For 7 crystals that contain titanium, we calculated the bulk modulus and formation energy with PET-OMAD-S as implemented in UPET.

```
crystal,structure,bulk modulus (GPa),formation energy (eV/atom)
HfTi2TaSi4,Pmmm,141.44,-0.5013
Ti3NbSi4,Pmmm,138.97,-0.5669
TiNb7N8,Pmmm,321.13,-1.2794
ZrTiSi,Cmcm,119.61,-0.7495
TiNbMoSi6,P2,163.85,-0.6310
TiMoCN,R3m,285.52,-0.8706
TiSi5N8,F-43m,272.67,-1.1449
```

Of all crystals listed, TiNb7N8 has the highest bulk modulus (321.13 GPa), while ZrTiSi has the lowest bulk modulus (119.61 GPa). There is a tendency for the bulk modulus to be lower where the formation energy is higher. HfTi2TaSi4 and ZrTiSi run against this tendency. HfTi2TaSi4 has the higher formation energy of the two (-0.5013 eV/atom against -0.7495 eV/atom), yet its bulk modulus is higher (141.44 GPa against 119.61 GPa). The 3 crystals that contain nitrogen have a mean bulk modulus of 293.11 GPa, compared with 140.97 GPa for the others.